# Table of maximum atomic spin moments for crystals that contain palladium

Calculations with PBE in SIESTA supplied the maximum atomic spin moments shown below for 7 crystals that contain palladium. The geometries were taken from an earlier relaxation with PBEsol. Unlike the other columns, the mean atomic mass comes from the formula rather than from the calculations.

```
crystal      structure  mean atomic mass (u)  max. spin moment of an atom (μB)
Co4PdPt2Ir        P2/m                115.57                             1.892
CoAg5Pd3Sn3       P3m1                106.14                             1.740
ZnFe2Pd         P4/mmm                 70.87                             2.734
MnNi9PdPt         P4mm                 73.72                             3.153
FePdSnPb3           C2                150.43                             2.590
NiPd              P4mm                 82.56                             0.827
FeAgPd2O4         C2/m                 55.07                             1.830
```

Sorting the crystals by maximum atomic spin moment leaves the mean atomic mass without any clear pattern.